Calculations with r2SCAN+SOC in the unnamed code were carried out for 10 crystals of space group P-4m2, and the resulting lattice parameter a, density and band gap are collected in the table. The mean atomic mass in the table is not a result of the calculations but follows directly from the formula.

```
crystal      a (Å)  mean atomic mass (u)  density (g/cm³)  band gap (eV)
Sc3AgAs2Se2  4.317                 68.82            4.099           1.32
Al3AgAs2Se2  3.991                 62.08            4.332           1.60
YTaO4        3.562                 55.64            8.114           2.87
Hf3TiO8      3.529                 59.28            9.131           2.72
Hf3GeO8      3.505                 61.34            9.381           1.67
Hf3SnO8      3.570                 65.18            9.666           3.26
RhIrMo6      4.958                108.85           11.836           0.00
TiAl2W5      5.010                127.63           13.736           0.00
NbAl2W5      5.016                133.26           14.142           0.00
Al2W5Mo      4.980                133.64           14.476           0.00
```

The lowest density is obtained for Sc3AgAs2Se2 (4.099 g/cm³) and the highest density for Al2W5Mo (14.476 g/cm³). A higher density mostly goes together with a higher mean atomic mass in this table.

Exceptions exist, such as Hf3TiO8 compared with Sc3AgAs2Se2. The density of Hf3TiO8 (9.131 g/cm³) is higher than that of Sc3AgAs2Se2 (4.099 g/cm³), but its mean atomic mass (59.28 u) is lower than 68.82 u. Sc3AgAs2Se2 is the less dense of the two even though its atoms are heavier. This is explained by the room they take up: the volume per atom is 27.9 Å³ for Sc3AgAs2Se2 against 10.8 Å³ for Hf3TiO8. Since density is mean atomic mass divided by volume per atom, the larger volume more than offsets the heavier atoms.